Calculations with SevenNet-0 in SevenNet provide the maximum shift of a host atom, outward shift of the neighbours and defect formation energy of the 16 point defects in crystals that contain titanium gathered in the table below.

| crystal | crystal structure | defect | max. shift of a host atom (Å) | mean outward shift of neighbours (Å) | defect formation energy (eV) |
|---|---|---|---|---|---|
| ZrHfTi2W8 | P3m1 | Ti vacancy (next to 1 Hf, 3 Ti and 12 W), cell of 35 atoms | 0.0 | 0.0 | 4.54 |
| Ti | hcp | Ti vacancy, +2.4% biaxial strain in the (0001) plane, cell of 35 atoms | 0.1 | 0.0 | 1.57 |
| Zr3TiNb2N6 | Cm | Zr vacancy (site 3 of 3), cell of 23 atoms | 0.1 | 0.1 | 2.56 |
| ZrHfTi2O8 | I-4 | Hf-on-Ti antisite (site 2 of 2), cell of 24 atoms | 0.1 | 0.1 | -1.10 |
| ZrTi3Si4 | Pm | Ti vacancy (site 2 of 3), cell of 31 atoms | 0.1 | -0.1 | 2.71 |
| Ti2N | P4_2/mnm | Ti vacancy, cell of 23 atoms | 0.2 | 0.1 | 3.45 |
| Sr3TiNb2O9 | P-3m1 | Nb-on-Sr antisite (site 1 of 2), cell of 30 atoms | 0.2 | 0.0 | 6.10 |
| HfTiSi2O8 | I-4m2 | Ti-on-Si antisite (site 2 of 2), cell of 36 atoms | 0.2 | 0.1 | 0.50 |
| Ti2CoIr | P4/mmm | Co vacancy, cell of 31 atoms | 0.2 | 0.0 | 0.84 |
| TiSiC2 | P3m1 | C vacancy (next to 3 Si and 1 Ti), −1.5% biaxial strain in the (0001) plane, cell of 31 atoms | 0.2 | 0.0 | 2.23 |
| TiSi2O6 | C222 | Si-on-Ti antisite, cell of 36 atoms | 0.2 | -0.2 | 1.06 |
| TiIrO4 | Cmmm | Ir vacancy, cell of 23 atoms | 0.2 | 0.2 | 3.02 |
| ZrHf2TiO8 | I-42m | Ti-on-Hf antisite, cell of 24 atoms | 0.3 | -0.2 | 1.57 |
| TiAl3O6 | R3 | Al vacancy (site 3 of 3), cell of 39 atoms | 0.3 | 0.2 | 0.30 |
| BaSrTi2O6 | P4mm | O vacancy (site 4 of 4), cell of 29 atoms | 0.3 | 0.3 | 5.20 |
| HfTiPb2O6 | Pmm2 | O vacancy (next to 1 Hf and 1 Ti), cell of 39 atoms | 0.3 | 0.1 | 5.09 |

As far as this set of crystals is concerned, the outward shift of the neighbours gives no clear indication of the defect formation energy. Of the crystals listed, the Nb-on-Sr antisite in Sr3TiNb2O9 has the highest defect formation energy, 6.10 eV, and the Hf-on-Ti antisite in ZrHfTi2O8 the lowest, at -1.10 eV. The energies of the defects, all of them neutral, are stated for atoms exchanged with the pure elements.